Calculated density of states near the Fermi level and work function for films that contain titanium

For 13 films that contain titanium, density of states near the Fermi level and work function were computed with LDA, using SIESTA 5.4.2, and are collected below. Relaxation of the structures was done separately, with PBEsol, ahead of these runs.

```
crystal          crystal structure    film  DOS within 0.2 eV of the Fermi level (states/eV per atom)  work function (eV)
TiNi2Pt2Mo(010)                 Cm   4.1 Å                                                       1.22                4.54
TiAl2CoNi2(010)               Amm2   8.3 Å                                                       0.57                4.52
TiCoSi(010)                   Pnma   7.3 Å                                                       0.95                4.49
TiGeSb(100)                 P4/nmm   5.5 Å                                                       0.90                4.34
Ti2SiC(100)                   Imm2   4.4 Å                                                       0.92                4.24
HfTiGe2(010)                  Amm2   5.7 Å                                                       0.88                4.07
TiSiGe(001)                   C2/c  10.8 Å                                                       0.65                3.95
Ti3CN2(10-10)                P-3m1  10.4 Å                                                       0.38                3.80
Ti2CN(11-20)                  R-3m   9.0 Å                                                       0.45                3.74
Ti9Se2(010)                   Pbam  23.0 Å                                                       1.22                3.64
ZrTiC2(11-20)                 R-3m   8.0 Å                                                       0.43                3.61
Ti2VC3(001)                   Immm  13.5 Å                                                       0.37                3.50
HfTiCrN3(110)                 I4mm   6.5 Å                                                       0.28                3.08
```

As a rule, though with exceptions, the work function is larger in crystals whose density of states near the Fermi level is higher. Compared with TiAl2CoNi2(010), Ti9Se2(010) has a higher density of states near the Fermi level, 1.22 states/eV per atom against 0.57 states/eV per atom, and nevertheless a smaller work function, 3.64 eV against 4.52 eV. Among the 3 crystals that contain nitrogen, the mean density of states near the Fermi level comes to 0.37 states/eV per atom, while the others have a mean of 0.81 states/eV per atom.